# A look at crystals of space group I4/mmm through their elastic constant C12, shear modulus and volume per atom

None of the numbers in this table were measured. They are the elastic constant C12, shear modulus and volume per atom of 10 crystals of space group I4/mmm, computed with MACE-MPA-0 in MACE. The mean atomic mass in the table is not a result of the calculations. It follows directly from the chemical formula.

| crystal | C12 (GPa) | mean atomic mass (u) | shear modulus (GPa) | volume per atom (Å³) |
|---|---|---|---|---|
| Zr3NbO8 | 97 | 41.21 | 89 | 11.19 |
| Al3Ru4Mo | 160 | 72.65 | 128 | 14.00 |
| AlCu5Hg2 | 45 | 93.24 | 25 | 14.66 |
| La2P | 42 | 102.93 | 35 | 26.80 |
| Ti3Mo2N5 | 321 | 40.55 | 96 | 9.75 |
| Sr2Mg3As2O2 | 52 | 47.78 | 48 | 18.56 |
| CaMn2Ga2 | 50 | 57.88 | 28 | 18.59 |
| NbSi2 | 130 | 49.69 | 101 | 14.72 |
| TaNb2W2 | 167 | 146.89 | 67 | 17.32 |
| Zr2MoN3 | 240 | 53.40 | 102 | 11.68 |

No crystal here exceeds Al3Ru4Mo in shear modulus, which reaches 128 GPa, and none falls below AlCu5Hg2, at 25 GPa. There is a general tendency in the table for a higher shear modulus to go along with a higher elastic constant C12. The tendency does not hold everywhere. Compared with Ti3Mo2N5, Al3Ru4Mo has a higher shear modulus (128 GPa against 96 GPa) but a lower elastic constant C12 (160 GPa against 321 GPa).